Computed elastic constant C13 and Young's modulus for crystals that contain sulfur

Calculated values of elastic constant C13 and Young's modulus for 7 crystals that contain sulfur are given below. All runs used SevenNet-0 in SevenNet.

| crystal | structure | C13 (GPa) | Young's modulus (GPa) |
|---|---|---|---|
| LiAgS | I4/mmm | 17 | 20.2 |
| CaMnS2 | R3m | 31 | 33.3 |
| AlGa2InS6 | R3 | 41 | 51.8 |
| MgZn5S6 | R3 | 43 | 73.4 |
| In2CS | R3m | 39 | 75.0 |
| Be3HgS4 | P3m1 | 47 | 83.1 |
| ZnBeS2 | I-42d | 58 | 98.6 |

The Young's modulus was highest for ZnBeS2 (98.6 GPa) and lowest for LiAgS (20.2 GPa). In most cases, a crystal with a higher elastic constant C13 also showed a higher Young's modulus. One case ran the other way: AlGa2InS6, with the higher elastic constant C13 (41 GPa against 39 GPa for In2CS), had a Young's modulus of 51.8 GPa, lower than the 75.0 GPa of In2CS.